Below are the density, lattice parameter a and band gap of 8 crystals of space group P3m1 that contain phosphorus. They were calculated with PBEsol+D3. The program was SIESTA 5.4.2. The mean atomic mass is not a result of the calculations. It follows from the formula of each crystal.

| crystal | density (g/cm³) | mean atomic mass (u) | a (Å) | band gap (eV) |
|---|---|---|---|---|
| AlInBiP | 5.59 | 95.44 | 4.3031 | 0.0 |
| Cd2PCl | 4.62 | 72.81 | 4.2741 | 0.0 |
| GaBP2 | 3.78 | 35.62 | 3.4903 | 0.2 |
| Al3SbAsP | 3.56 | 51.43 | 4.0759 | 0.4 |
| Al2SbP | 3.50 | 51.67 | 4.0924 | 0.3 |
| Al2InP3 | 3.29 | 43.62 | 3.9593 | 1.1 |
| GaAlP2 | 3.24 | 39.66 | 3.8479 | 1.4 |
| Al2BP3 | 2.51 | 26.28 | 3.6323 | 0.8 |

As a rule, a higher mean atomic mass goes with a larger lattice parameter a in this table. Compare GaBP2 with Al2BP3. The mean atomic mass is higher for GaBP2 (35.62 u against 26.28 u). The lattice parameter a is smaller for GaBP2 (3.4903 Å against 3.6323 Å). This runs against the tendency. AlInBiP has the largest lattice parameter a in the table, at 4.3031 Å. GaBP2 has the smallest, at 3.4903 Å.